Calculated density of states near the Fermi level, degree of spin polarisation near the Fermi level and net spin moment per atom of crystals of four elements

Here we compare 8 crystals of four elements in terms of their density of states near the Fermi level, degree of spin polarisation near the Fermi level and net spin moment per atom. The values were computed with PBE, using the unnamed plane-wave code. Before these calculations, all structures were relaxed with PBEsol. The mean atomic mass column needs no calculation, since it is fixed by the formula of each crystal.

```
crystal      structure  DOS within 0.2 eV of the Fermi level (states/eV per atom)  degree of spin polarisation (%)  net moment per atom (μB)  mean atomic mass (u)
Mn3PtRu2Sb3       P3m1                                                        0.7                              3.2                      0.99                 103.0
TaV2CrC4          C2/m                                                        0.5                              3.9                      0.15                  47.9
CoNi2PtMo4      P4/mmm                                                        0.8                             10.0                      0.15                  94.4
Mn3Cu2PtSb3       P3m1                                                        0.4                             11.4                      1.43                  94.7
TiCo2Pt2Ge       P-6m2                                                        0.8                             13.7                      0.33                 104.8
Mg2CdFeO4       P4/mmm                                                        0.4                             69.5                      0.40                  35.1
Mn3Co2PtSb3       P3m1                                                        0.4                             81.7                      1.12                  93.7
Mn3Ni2PtSb3       P3m1                                                        0.2                             92.1                      1.33                  93.6
```

Crystals with a larger net spin moment per atom mostly show a lower density of states near the Fermi level, even if a few do not follow this pattern. The tendency breaks down for TiCo2Pt2Ge and TaV2CrC4: TiCo2Pt2Ge has the larger net spin moment per atom of the two (0.33 μB against 0.15 μB), yet its density of states near the Fermi level (0.8 states/eV per atom) is higher than that of TaV2CrC4 (0.5 states/eV per atom).